### Calculated formation energy and mean nearest-neighbour distance of crystals of space group Pm-3m that contain sulfur

The table below holds 11 crystals of space group Pm-3m that contain sulfur. Its columns give the formation energy and mean nearest-neighbour distance. The values come from calculations with r2SCAN in GPAW 26.7.0.

```
crystal  formation energy (eV/atom)  mean nearest-neighbour distance (Å)
Cd3SnS4                      -0.641                                 2.76
Al4TeS3                      -0.386                                 2.69
Y3ScS4                       -2.248                                 2.73
Li8Se3S                      -1.438                                 2.54
ScZr3S4                      -1.727                                 2.61
Al4Te3S                      -0.237                                 2.85
Li8SeS3                      -1.484                                 2.50
MgPb3S4                      -0.819                                 2.92
Cd3PbS4                      -0.662                                 2.79
Sr4SeS3                      -2.446                                 3.05
Mg3PbS4                      -1.281                                 2.73
```

Compare the mean nearest-neighbour distance with the formation energy. No clear pattern connects the two in this table. The largest mean nearest-neighbour distance in the table is that of Sr4SeS3. The smallest is that of Li8SeS3.